We calculated the mean nearest-neighbour distance and density for 13 crystals of three elements with r2SCAN in VASP. The results are given in the table. Unlike the other columns, the mean atomic mass was not calculated but taken from the chemical formula.

| crystal | structure | mean atomic mass (u) | mean nearest-neighbour distance (Å) | density (g/cm³) |
|---|---|---|---|---|
| Si5GeC6 | P3m1 | 23.76 | 1.8916 | 3.73 |
| Ti7C3N4 | I4mm | 30.51 | 2.1225 | 5.18 |
| AlInO3 | R-3 | 37.96 | 1.9345 | 5.99 |
| Cu3PS4 | Pm | 43.73 | 2.1736 | 4.16 |
| NaSnP | P6_3mc | 57.56 | 2.7243 | 3.74 |
| Ti3Nb2Cu5 | P3m1 | 64.71 | 2.6423 | 7.27 |
| TiWN2 | Imm2 | 64.93 | 2.1349 | 10.95 |
| NbCrMo | Imma | 80.28 | 2.6559 | 8.63 |
| Sn4Te3S5 | R3m | 84.83 | 2.6793 | 5.05 |
| BaZrSe3 | P6_3/mmc | 93.09 | 2.8685 | 5.33 |
| HfTa4C5 | Immm | 96.23 | 2.2354 | 14.06 |
| PdPtSi | Amm2 | 109.86 | 2.4467 | 12.71 |
| Pt3W2Ge | Cm | 170.92 | 2.6628 | 18.65 |

The table showed a tendency for the density to be higher in crystals whose mean atomic mass was higher. This did not hold for NaSnP and Ti7C3N4. Although the mean atomic mass was higher for NaSnP (57.56 u) than for Ti7C3N4 (30.51 u), the density of NaSnP (3.74 g/cm³) was lower than that of Ti7C3N4 (5.18 g/cm³).

For NaSnP the mean atomic mass was higher than for Ti7C3N4, but the density was lower. The volume per atom explained this: 25.55 Å³ for NaSnP, 9.79 Å³ for Ti7C3N4. With density equal to mean atomic mass over volume per atom, the larger volume gave NaSnP the lower value. Another departure appeared when Sn4Te3S5 was compared with AlInO3. Although Sn4Te3S5 had a higher mean atomic mass (84.83 u versus 37.96 u), the density we obtained for it, 5.05 g/cm³, was lower than that of AlInO3, which was 5.99 g/cm³. Although the atoms of Sn4Te3S5 were heavier on average, Sn4Te3S5 had the lower density. This followed from the volume per atom, 27.87 Å³ for Sn4Te3S5 and 10.53 Å³ for AlInO3. Density is mean atomic mass over volume per atom, and the difference in volume outweighed the difference in mass. The density was highest for Pt3W2Ge and lowest for Si5GeC6, with values of 18.65 g/cm³ and 3.73 g/cm³.